Below are the band gaps of 7 crystals of space group P31m. They come from WC calculations in FLEUR. We used structures relaxed with PBE. The mean atomic mass follows directly from the composition. It is not computed.

```
crystal      band gap (eV)  mean atomic mass (u)
B6Sb3AsP2             0.22                 47.25
FeCoNiPd              0.00                 69.97
FeCo3Ni3Pd5           0.00                 78.40
Cd6TeSe2S3            0.37                 88.02
Si5SnC6               2.36                 27.60
Si5PbC6               1.95                 34.97
In6Sb3AsP2            0.00                 99.26
```

In most cases, a larger band gap goes with a lower mean atomic mass. Compare Cd6TeSe2S3 with FeCoNiPd. The band gap of Cd6TeSe2S3 is larger, at 0.37 eV against 0.00 eV. But its mean atomic mass is higher, at 88.02 u against 69.97 u. The results do not establish that all these crystals can be prepared. A number of them are known only in theory.